I calculated the lattice parameter a and density of 7 crystals of the Cu3Au type with PBEsol+D3(BJ), running VASP 6.6.1, and set out the values in the table below. Note that only the mean atomic mass is not calculated here: it is determined by the formula.

```
crystal  a (Å)  density (g/cm³)  mean atomic mass (u)
SrMg3     4.81              2.4                 40.13
Ga3Se     4.23              6.3                 72.03
GaAg3     3.97             10.4                 98.33
Cd3Ir     4.07             13.0                132.36
In3As     4.51              7.6                104.85
ScAl3     4.02              3.2                 31.48
Rh3Ir     3.76             15.6                125.24
```

Of the crystals in the table, SrMg3 has the largest lattice parameter a, 4.81 Å, and Rh3Ir the smallest, 3.76 Å. By and large, density and lattice parameter a run against each other in this table. A counterexample: In3As (density 7.6 g/cm³, lattice parameter a 4.51 Å) and ScAl3 (density 3.2 g/cm³, lattice parameter a 4.02 Å). The density of In3As is higher, yet its lattice parameter a is larger.